**Properties of crystals that contain silicon: formation energy, maximum zone-centre phonon frequency without LO shift and mean nearest-neighbour distance**

The table below gives the formation energy, maximum zone-centre phonon frequency without LO shift and mean nearest-neighbour distance of 12 crystals that contain silicon, all calculated with MACE-MPA-0 in MACE 0.3.16.

| crystal | structure | formation energy (eV/atom) | max. phonon at Γ, no LO shift (cm⁻¹) | mean nearest-neighbour distance (Å) |
|---|---|---|---|---|
| Si4Ge7Sn3 | R3m | 0.079 | 312 | 2.474 |
| TiTaSi3Ge | C2 | -0.447 | 365 | 2.593 |
| SiSb2O7 | P6_3/m | -1.663 | 910 | 1.831 |
| Zr3Ti4VSi8 | Pmm2 | -0.502 | 372 | 2.602 |
| Pd2PtIrSi4 | Pm | -0.641 | 364 | 2.436 |
| Zr4Ta4SiCN4 | C222 | -0.846 | 666 | 2.211 |
| PdPt5SiGe2 | Pm | -0.463 | 350 | 2.483 |
| Co2PdRuSi8 | P2/m | -0.368 | 362 | 2.331 |
| CoPt3Si8 | Pmmm | -0.425 | 343 | 2.396 |
| SiPb3 | R3m | 0.387 | 259 | 2.776 |
| TaSi4Ge4C | Imm2 | 0.187 | 473 | 2.265 |
| CdCu2SiTe3Se | Cm | -0.248 | 335 | 2.514 |

A higher formation energy generally goes with a lower maximum zone-centre phonon frequency without LO shift in this table, with some exceptions. One exception is TaSi4Ge4C: its formation energy of 0.187 eV/atom is higher than the -0.463 eV/atom of PdPt5SiGe2, but its maximum zone-centre phonon frequency without LO shift, 473 cm⁻¹, is higher than that of PdPt5SiGe2, 350 cm⁻¹. The formation energy is highest for SiPb3 and lowest for SiSb2O7, the two values being 0.387 eV/atom and -1.663 eV/atom. These calculations say nothing about whether each crystal can be prepared, and some of them exist only on paper.